### Table of Poisson's ratio, formation energy, bulk modulus and volume per atom for crystals that contain sulfur

Using UPET 0.3.1 at the PET-MAD-S 1.6+D3(BJ) level, the Poisson's ratio, formation energy, bulk modulus and volume per atom were obtained for 11 crystals that contain sulfur. They are listed below.

| crystal | structure | Poisson's ratio | formation energy (eV/atom) | bulk modulus (GPa) | volume per atom (Å³) |
|---|---|---|---|---|---|
| Hg4Se3S | Cc | 0.2984 | -0.2473 | 22.18 | 26.71 |
| BiSbTeSeS | P2/m | 0.2755 | -0.2852 | 34.38 | 28.85 |
| W2Mo2Te5S3 | Pm | 0.2260 | -0.4686 | 35.40 | 23.05 |
| Zn2Cd4Te5S | P1 | 0.3338 | -0.5915 | 45.22 | 30.37 |
| Zn2GeSe2S2 | P-42m | 0.2553 | -0.7106 | 45.51 | 22.36 |
| Re3S4Cl | P-1 | 0.2379 | -0.7708 | 32.61 | 20.30 |
| ZrSn3Se3S5 | P1 | 0.2640 | -0.8132 | 35.91 | 24.18 |
| ZrSn3Se2S6 | C2/m | 0.2741 | -0.8403 | 36.09 | 23.75 |
| ZrSn3S8 | P-3m1 | 0.2539 | -0.8939 | 37.78 | 22.96 |
| Zr4Hf3SnS16 | C2/m | 0.2364 | -1.7242 | 36.51 | 22.69 |
| ZrHfTiS6 | R3 | 0.2343 | -1.7870 | 40.51 | 21.30 |

The volume per atom and the Poisson's ratio tend to rise together. W2Mo2Te5S3 and Zn2GeSe2S2 go against this: W2Mo2Te5S3 has the larger volume per atom (23.05 Å³ against 22.36 Å³), yet its Poisson's ratio is lower (0.2260 against 0.2553). At 0.3338, the Poisson's ratio of Zn2Cd4Te5S is the highest in the table. That of W2Mo2Te5S3, 0.2260, is the lowest.